Below are 16 crystals that contain lithium. The Debye temperature and maximum zone-centre phonon frequency without LO shift shown for them are rigid-ion Morse results from LAMMPS.

```
crystal         structure  elastic Debye temperature (K)  max. phonon at Γ, no LO shift (cm⁻¹)
Li4GeO4               P-1                            511                                886.05
CaLi2SiO4          P3_121                            538                                908.38
LiAlO2               R-3m                            922                                848.62
LiScO2              P-6m2                            612                                749.68
Li2TiCoO4            C2/m                            520                                764.81
LiScO2               R-3m                            598                                959.18
Li4SiO4              Cmcm                            684                                911.48
Li2Sc2SiGe3O12         P1                            562                               1043.85
Li2CoGeO4            P2/m                            602                                802.79
LiAlCo2O4            C2/m                            702                                755.50
Li8SnO6            P6_3cm                            418                                801.23
Li2Sn2O5             Ccc2                            222                                877.93
LiTiCrO4             Imma                            678                                841.44
BaLi2O2          I4_1/amd                            302                                960.53
Li8TiGeO8            Amm2                            588                                863.00
LiAlSn2O6              R3                            539                                811.02
```

Put the Debye temperature next to the maximum zone-centre phonon frequency without LO shift. No clear pattern shows up in this set.